## Computed maximum atomic spin moment and volume per atom of crystals that contain thallium

The table lists the maximum atomic spin moment and volume per atom of 8 crystals that contain thallium. I calculated all values with PBE+U in VASP.

```
crystal,max. spin moment of an atom (μB),volume per atom (Å³)
VTl5O4 (Pmn2_1),0.0,25.8
Li2V6TlO12 (P-3),1.5,10.7
TiV2TlF10 (Fdd2),2.1,15.6
GaTlNiF6 (P-31c),1.9,13.7
V4TlO10 (C2/m),0.5,14.4
Tl2NiSi2O6 (Fdd2),1.8,16.1
TiTlFeO4 (Pnma),4.3,13.2
Rb2Cr3TlF12 (R-3m),2.9,17.2
```

The largest maximum atomic spin moment in the table belongs to TiTlFeO4 (4.3 μB), the smallest to VTl5O4 (0.0 μB). In this table, the volume per atom and the maximum atomic spin moment show no clear relation.